# Calculated maximum zone-centre phonon frequency without LO shift, density and mean nearest-neighbour distance for crystals that contain rubidium

All values in the following table come from SevenNet-l3i5+D3(BJ) calculations in SevenNet and give the maximum zone-centre phonon frequency without LO shift, density and mean nearest-neighbour distance of 11 crystals that contain rubidium.

```
crystal,structure,"max. phonon at Γ, no LO shift (cm⁻¹)",density (g/cm³),mean nearest-neighbour distance (Å)
RbNaI2O8,R-3m,838,3.88,1.940
RbLiBrF,R3m,310,3.65,2.629
RbLiTaNbO6,R3m,903,5.83,2.013
RbN3,P4/mmm,2198,2.71,1.664
CsRbF2,P4/mmm,158,4.80,3.065
RbBr,CsCl type,75,3.94,3.563
RbTlO,P4/nmm,502,5.31,2.375
CsRbCl2,P4/mmm,131,3.63,3.503
RbInH8N4,P4/n,3479,2.82,1.240
Rb2PtSi2,P-3m1,631,3.58,2.681
Rb2PtGe2,P-3m1,387,4.21,2.731
```

There is a general tendency for the maximum zone-centre phonon frequency without LO shift to be lower in crystals whose mean nearest-neighbour distance is larger, with some exceptions. The tendency does not hold for RbLiTaNbO6 and RbNaI2O8. Although the mean nearest-neighbour distance of RbLiTaNbO6 is larger (2.013 Å against 1.940 Å), its maximum zone-centre phonon frequency without LO shift is higher than that of RbNaI2O8 (903 cm⁻¹ against 838 cm⁻¹). The maximum zone-centre phonon frequency without LO shift ranges from 75 cm⁻¹ for RbBr up to 3479 cm⁻¹ for RbInH8N4.